Table of density of states near the Fermi level, lattice parameter a, net spin moment per atom and density for crystals of space group P-3m1

Each of the 15 crystals of space group P-3m1 in the table was calculated with PBE+D3(BJ) in VASP, and the columns give the density of states near the Fermi level, lattice parameter a, net spin moment per atom and density that came out.

| crystal | DOS within 0.2 eV of the Fermi level (states/eV per atom) | a (Å) | net moment per atom (μB) | density (g/cm³) |
|---|---|---|---|---|
| TiVS4 | 0.409 | 3.2601 | 0.107 | 3.709 |
| LiTi3O6 | 0.534 | 2.9563 | 0.098 | 3.835 |
| Al2CuSiO6 | 0.305 | 2.8990 | 0.101 | 3.926 |
| V2Se2S | 0.662 | 3.6847 | 0.800 | 4.276 |
| VSn2S6 | 0.290 | 3.5472 | 0.112 | 4.312 |
| ZrVO4 | 0.440 | 3.1294 | 0.167 | 4.507 |
| V3Se2S4 | 0.633 | 3.1956 | 0.147 | 4.777 |
| MnAg2SiO4 | 0.202 | 2.7625 | 0.344 | 5.878 |
| LiV3Se6 | 0.572 | 3.3421 | 0.071 | 5.928 |
| VSnSe4 | 0.435 | 3.6504 | 0.184 | 6.003 |
| VSn2Se6 | 0.365 | 3.7306 | 0.131 | 6.011 |
| HfVSe2S2 | 0.378 | 3.4864 | 0.185 | 6.244 |
| HfVSe4 | 0.361 | 3.5570 | 0.178 | 7.013 |
| VPt2Se6 | 0.408 | 3.6802 | 0.146 | 8.427 |
| VPt2Te2Se4 | 0.501 | 3.8098 | 0.161 | 8.643 |

Among these crystals, MnAg2SiO4 has the lowest density of states near the Fermi level, 0.202 states/eV per atom, while V2Se2S has the highest density of states near the Fermi level, 0.662 states/eV per atom. In this table the density of states near the Fermi level and the lattice parameter a show no clear relation to each other. Averaged over the 9 crystals that contain selenium, the density of states near the Fermi level is 0.479 states/eV per atom. For the remaining crystals the average is 0.363 states/eV per atom.